**Calculated band gap and ionisation energy for films with (110) faces**

For 11 films with (110) faces, the band gap and ionisation energy given below were calculated with PBE+D3(BJ) using CP2K 2026.2. Each crystal structure had been relaxed with PBE beforehand.

<table>
<tr><th>crystal</th><th>crystal structure</th><th>film</th><th>band gap (eV)</th><th>ionisation energy (eV)</th></tr>
<tr><td>GaN(110)</td><td>zinc blende</td><td>6.4 Å</td><td>1.50</td><td>5.7</td></tr>
<tr><td>Ba2S3(110)</td><td>I4_1md</td><td>4.3 Å</td><td>1.77</td><td>4.3</td></tr>
<tr><td>GaAs(110)</td><td>zinc blende</td><td>14.2 Å</td><td>0.72</td><td>4.9</td></tr>
<tr><td>Al3PN2(110)</td><td>Cmc2_1</td><td>5.0 Å</td><td>1.95</td><td>6.0</td></tr>
<tr><td>CsH(110)</td><td>CsCl type</td><td>21.8 Å</td><td>2.25</td><td>2.8</td></tr>
<tr><td>GaSb(110)</td><td>zinc blende</td><td>8.8 Å</td><td>0.52</td><td>4.5</td></tr>
<tr><td>SiO2(110)</td><td>C222_1</td><td>8.8 Å</td><td>2.79</td><td>7.3</td></tr>
<tr><td>BAs(110)</td><td>zinc blende</td><td>15.3 Å</td><td>0.39</td><td>5.1</td></tr>
<tr><td>InP(110)</td><td>zinc blende</td><td>6.3 Å</td><td>0.73</td><td>5.2</td></tr>
<tr><td>SrS(110)</td><td>rock salt</td><td>12.9 Å</td><td>2.18</td><td>4.1</td></tr>
<tr><td>CsKSnCl6(110)</td><td>F-43m</td><td>3.7 Å</td><td>2.90</td><td>7.1</td></tr>
</table>

Knowing the ionisation energy of a crystal in this table says little about its band gap.